Ionisation energy and electron affinity across single layers

Below you'll find 8 single layers with their ionisation energy and electron affinity. These are calculated values. The method was MS2, run in VASP. I took structures that had already been relaxed with r2SCAN.

```
crystal     ionisation energy (eV)  electron affinity (eV)
GaTe                         5.497                    3.77
GaInTe2                      5.540                    3.83
InTe                         5.594                    3.85
ZrPt2Se2S4                   6.109                    4.67
GaIn3Se3S                    6.112                    4.47
Zr2PtSe2S4                   6.288                    4.90
Pt3Se2S4                     6.320                    4.37
Zr3Se2S4                     6.442                    5.18
```

Crystals with a larger electron affinity mostly have a higher ionisation energy as well. It is a tendency, not a strict rule. Against this, ZrPt2Se2S4 has a larger electron affinity than Pt3Se2S4 (4.67 eV against 4.37 eV). Its ionisation energy, 6.109 eV, is lower than that of Pt3Se2S4, 6.320 eV.